We calculated the minimum optical phonon frequency, maximum zone-centre phonon frequency without LO shift and volume per atom of 9 crystals of space group R3m. The method was MACE-MPA-0, and the runs were done in MACE. The mean atomic mass is not a calculated result. It follows directly from the formula.

| crystal | mean atomic mass (u) | min. optical phonon at Γ (cm⁻¹) | max. phonon at Γ, no LO shift (cm⁻¹) | volume per atom (Å³) |
|---|---|---|---|---|
| Si3CO8 | 18.7 | -203.2 | 1326.89 | 15.317 |
| Mg2Zn2GeO5 | 33.2 | -39.5 | 581.24 | 13.115 |
| Hg2PCl | 116.9 | -25.9 | 272.37 | 29.349 |
| CaTiO3 | 27.2 | 31.0 | 614.48 | 11.972 |
| Mn2TeSe | 79.1 | 40.1 | 201.43 | 29.478 |
| ZnSiSb2 | 84.2 | 43.1 | 332.79 | 28.705 |
| Si9C5 | 22.3 | 63.5 | 728.95 | 12.364 |
| AlGa4P2N3 | 41.0 | 65.0 | 640.09 | 14.690 |
| ScB4N5 | 15.8 | 70.0 | 1149.52 | 7.415 |

Mn2TeSe has the largest volume per atom here, 29.478 Å³. ScB4N5 has the smallest, 7.415 Å³. Put the volume per atom next to the mean atomic mass. Where the volume per atom is larger, the mean atomic mass is mostly higher as well. Not every pair follows this. For Si3CO8, the volume per atom is 15.317 Å³, above the 13.115 Å³ of Mg2Zn2GeO5. But the mean atomic mass of Si3CO8 is 18.7 u, which is lower than the 33.2 u of Mg2Zn2GeO5.

Here is how to read a minus sign in this table. It marks an imaginary phonon frequency. An imaginary frequency means the structure is not stable in this form.